### Elemental crystals: Fermi velocity and density of states near the Fermi level

Calculations with r2SCAN in GPAW 26.7.0 supply the Fermi velocity and density of states near the Fermi level of 17 elemental crystals, and these values make up the table below. Before these calculations, the structures were relaxed with a different method, PBE.

| crystal | structure | mean Fermi velocity (×10⁵ m/s) | DOS within 0.2 eV of the Fermi level (states/eV per atom) |
|---|---|---|---|
| Pd | fcc | 2.81 | 2.11 |
| Mn | hcp | 3.18 | 1.33 |
| Zr | hcp | 3.41 | 0.84 |
| Zr | P6/mmm | 3.46 | 0.87 |
| V | bcc | 4.06 | 1.69 |
| Re | P6_3/mmc | 5.38 | 0.69 |
| Co | fcc | 5.39 | 0.67 |
| Cu | hcp | 10.01 | 0.32 |
| Tl | hcp | 10.91 | 0.43 |
| Bi | hcp | 12.53 | 0.60 |
| Al | P6_3/mmc | 13.58 | 0.38 |
| Au | fcc | 14.22 | 0.27 |
| In | fcc | 14.89 | 0.44 |
| S | Cmmm | 15.24 | 0.44 |
| In | I4/mmm | 15.41 | 0.43 |
| Te | Pm-3m | 16.09 | 0.54 |
| Bi | Pm-3m | 17.49 | 0.53 |

- The highest Fermi velocity in the table belongs to Bi (Pm-3m) (17.49 ×10⁵ m/s), the lowest to Pd (2.81 ×10⁵ m/s).
- A higher density of states near the Fermi level is generally accompanied by a lower Fermi velocity in this table.
- Consider, as a counterexample, Te and Cu. The density of states near the Fermi level is 0.54 states/eV per atom for Te and 0.32 states/eV per atom for Cu, whereas the Fermi velocity is 16.09 ×10⁵ m/s and 10.01 ×10⁵ m/s, so the Fermi velocity of Te is higher despite its higher density of states near the Fermi level.